Effective electron mass and minimum direct gap across crystals that contain lithium

I ran 8 crystals that contain lithium through VASP 6.6.1 at the SCAN level. The table gives their effective electron mass and minimum direct gap. All crystal structures come from an earlier relaxation with PBE. The mean atomic mass isn't a calculated result. It follows from the formula.

| crystal | structure | mean atomic mass (u) | electron mass (mₑ) | minimum direct gap (eV) |
|---|---|---|---|---|
| Li4PdPtF12 | R-3m | 31 | 2.8 | 2.175 |
| Li6HgO4 | P4_2/nmc | 28 | 0.6 | 2.192 |
| Li6CdO4 | P4_2/nmc | 20 | 0.6 | 3.254 |
| Li2CdSiO4 | C222_1 | 27 | 0.5 | 3.294 |
| LiTa2AgO6 | Cmmm | 57 | 0.4 | 1.908 |
| LiBiO3 | R-3 | 53 | 0.4 | 1.612 |
| NaLiSe | half-Heusler | 36 | 0.3 | 3.084 |
| Li2AgSb | Cmcm | 61 | 0.3 | 0.382 |

There is a rough inverse trend. A larger effective electron mass mostly comes with a lower mean atomic mass. Compare Li4PdPtF12 with Li2CdSiO4. Li4PdPtF12 has a larger effective electron mass (2.8 mₑ against 0.5 mₑ). Its mean atomic mass, though, is higher: 31 u against 27 u. There is a further exception in LiTa2AgO6 and NaLiSe. LiTa2AgO6 has the larger effective electron mass (0.4 mₑ against 0.3 mₑ), but its mean atomic mass of 57 u is higher than the 36 u of NaLiSe.